## Summary of volume per atom and Poisson's ratio across crystals of space group Pmm2 that contain nitrogen

For 15 crystals of space group Pmm2 that contain nitrogen, the table lists volume per atom and Poisson's ratio. These are calculated values, obtained with PET-OMat-S in UPET.

```json
[
  {"crystal": "VWN2", "volume per atom (Å³)": 9.536, "Poisson's ratio": 0.261},
  {"crystal": "Ta2NbVN4", "volume per atom (Å³)": 10.460, "Poisson's ratio": 0.227},
  {"crystal": "TaMoN2", "volume per atom (Å³)": 10.565, "Poisson's ratio": 0.275},
  {"crystal": "Hf3W5N8", "volume per atom (Å³)": 10.690, "Poisson's ratio": 0.282},
  {"crystal": "ZrNbW2N4", "volume per atom (Å³)": 10.783, "Poisson's ratio": 0.282},
  {"crystal": "HfTaNb2N4", "volume per atom (Å³)": 11.042, "Poisson's ratio": 0.281},
  {"crystal": "Hf3Ta5N8", "volume per atom (Å³)": 11.052, "Poisson's ratio": 0.281},
  {"crystal": "Ta3Nb3C2N4", "volume per atom (Å³)": 11.226, "Poisson's ratio": 0.241},
  {"crystal": "Zr2HfTiN4", "volume per atom (Å³)": 11.435, "Poisson's ratio": 0.256},
  {"crystal": "Y2Sc3In3N8", "volume per atom (Å³)": 12.919, "Poisson's ratio": 0.245},
  {"crystal": "TaNb3As2N2", "volume per atom (Å³)": 14.408, "Poisson's ratio": 0.273},
  {"crystal": "Al3Ga3As2N4", "volume per atom (Å³)": 14.524, "Poisson's ratio": 0.287},
  {"crystal": "Ga3InSbN3", "volume per atom (Å³)": 16.006, "Poisson's ratio": 0.274},
  {"crystal": "Al4As3N", "volume per atom (Å³)": 19.472, "Poisson's ratio": 0.261},
  {"crystal": "Ga6As4PN", "volume per atom (Å³)": 20.902, "Poisson's ratio": 0.243}
]
```

- As far as this table goes, knowing the Poisson's ratio of a crystal tells you little about its volume per atom.
- TaMoN2 and Ga3InSbN3 have almost the same Poisson's ratio (0.275 and 0.274), but their volume per atom differs clearly (10.565 Å³ against 16.006 Å³).
- Of all the crystals here, Al3Ga3As2N4 has the highest Poisson's ratio (0.287) and Ta2NbVN4 the lowest (0.227).